Table of formation energy, density of states near the Fermi level and density for crystals of space group P4/mmm that contain lead

Using the unnamed code with PBE, the formation energy, density of states near the Fermi level and density were calculated for 10 crystals of space group P4/mmm that contain lead. The table shows the results.

```
crystal	formation energy (eV/atom)	DOS within 0.2 eV of the Fermi level (states/eV per atom)	density (g/cm³)
PbBi	0.0406	0.53	10.70
Ru2SnPbO6	-0.8563	0.52	8.24
Fe2SnPbO6	-1.0781	0.39	7.72
TiRuPb2O6	-1.6006	0.36	8.76
Ba2MoPbO6	-2.0188	0.36	7.14
RuSnPb2O6	-1.0869	0.34	9.08
NbSnPb2O6	-1.6374	0.32	8.48
Pt5SnPb	-0.1913	0.28	16.58
Al2SnPbO6	-1.8070	0.22	7.34
TaPb2BiO6	-1.4775	0.16	9.51
```

Pt5SnPb has the highest density in the table, 16.58 g/cm³, and Ba2MoPbO6 the lowest, 7.14 g/cm³. On the whole, the formation energy is higher where the density is higher. Compare TiRuPb2O6 with Fe2SnPbO6. The density of TiRuPb2O6 is higher (8.76 g/cm³ against 7.72 g/cm³), while its formation energy is lower (-1.6006 eV/atom against -1.0781 eV/atom). PBE usually gives volumes slightly larger than measured, and so densities slightly too low.